The band gaps given here for 15 crystals that contain oxygen were obtained by calculation, with revPBE as the method and GPAW 26.7.0 as the code. Before these calculations, the crystal structures had been relaxed with a different method, PBE. The mean atomic mass is not a calculated result. It follows directly from the chemical formula.

| crystal | structure | mean atomic mass (u) | band gap (eV) |
|---|---|---|---|
| Hf3TiO8 | P4/mmm | 59.28 | 1.39 |
| KSrTiBiO6 | F-43m | 47.96 | 0.70 |
| ReO3 | ReO3 type | 58.55 | 0.00 |
| Li6Hf2O7 | C2/c | 34.04 | 4.58 |
| KAgH2O2 | Pm | 30.16 | 1.17 |
| ZnSiO3 | Ibam | 28.29 | 3.54 |
| NiCu2O4 | I4_1/a | 35.68 | 0.00 |
| Sr2TiO4 | I4/mmm | 41.01 | 2.02 |
| Si3GeO8 | C2 | 23.74 | 4.82 |
| BaNa2MgP2O8 | P-3 | 28.40 | 5.27 |
| VPbO4 | I4_1/amd | 53.69 | 0.00 |
| Zr2TiSnO8 | I-4m2 | 39.75 | 3.43 |
| MoO2 | P4_2/mnm | 42.65 | 0.00 |
| Sc3GaO6 | R3 | 30.06 | 4.28 |
| BaTiO3 | cubic perovskite | 46.64 | 1.76 |

For KAgH2O2 and Sc3GaO6, the mean atomic mass is almost equal, at 30.16 u and 30.06 u, whereas the band gap is clearly different, at 1.17 eV and 4.28 eV. Across the table, crystals with a higher mean atomic mass mostly have a smaller band gap, although the link is not strict. A counterexample appears with Hf3TiO8 and NiCu2O4: with 59.28 u against 35.68 u, Hf3TiO8 has the higher mean atomic mass, and still its band gap is larger, at 1.39 eV compared with 0.00 eV.

These calculations leave open whether all the crystals can be made, since some of them have so far existed only on paper.